## Comparing ionisation energy, electron affinity and band gap across films with (100) faces

The table below lists the ionisation energy, electron affinity and band gap of 7 films with (100) faces, all calculated with HSE06 in the unnamed code. All crystal structures come from an earlier relaxation with r2SCAN.

```
crystal	crystal structure	film	ionisation energy (eV)	electron affinity (eV)	band gap (eV)
KLaTiO4(100)	P4/nmm	3.8 Å	6.195	1.276	4.92
Cu2SiTe3(100)	Imm2	4.2 Å	5.223	3.712	1.51
FeAsSe(100)	P2_1/c	10.7 Å	5.423	4.417	1.01
Ag2S3(100)	Fdd2	9.0 Å	6.137	4.488	1.65
Cu2GeS3(100)	Imm2	9.4 Å	5.812	4.808	1.00
Sc2GaN3(100)	Cmc2_1	10.7 Å	3.454	1.568	1.89
ThHfSi2O8(100)	I-4m2	10.3 Å	8.060	2.272	5.79
```

ThHfSi2O8(100) comes out with the largest band gap in the table, 5.79 eV, while Cu2GeS3(100) has the smallest, 1.00 eV. When we compare the band gap with the electron affinity, we see that a larger band gap usually comes with a smaller electron affinity. One case that goes against this is Ag2S3(100) compared with Cu2SiTe3(100). With a band gap of 1.65 eV against 1.51 eV, Ag2S3(100) has the larger band gap, but its electron affinity of 4.488 eV is larger than the 3.712 eV of Cu2SiTe3(100).